The 9 crystals that contain magnesium in the table are listed with their band gap and formation energy. These were obtained from calculations with rev-vdW-DF2 in VASP 6.6.1.

```
crystal            band gap (eV)  formation energy (eV/atom)
MgSn2O3 (P4/nmm)             1.2                      -1.788
Y4MgZnS8 (F-43m)             1.1                      -1.951
MgSnO2 (Amm2)                0.6                      -1.859
MgSn2S3 (P4/nmm)             0.5                      -0.699
MgZn2Sn3O6 (P4mm)            0.0                      -1.510
MgNiN2Cl2 (Amm2)             0.0                      -0.106
LiMg2P2 (I4/mmm)             0.0                      -0.406
MgGe2SnSe5 (P3m1)            0.0                      -0.442
MgCuS2 (P4mm)                0.0                      -0.550
```

Crystals with a larger band gap mostly have a lower formation energy. Compare MgSn2O3 with Y4MgZnS8: the band gap is 1.2 eV and 1.1 eV, so MgSn2O3 has the larger band gap. The formation energy of MgSn2O3 (-1.788 eV/atom) is nevertheless higher than that of Y4MgZnS8 (-1.951 eV/atom). Averaged over the 3 crystals that contain oxygen, the formation energy is -1.719 eV/atom. Averaged over the others, it is -0.692 eV/atom. The highest formation energy belongs to MgNiN2Cl2 (-0.106 eV/atom), the lowest formation energy to Y4MgZnS8 (-1.951 eV/atom). The calculations leave open whether each of these crystals can be made. Some have so far only been described on paper.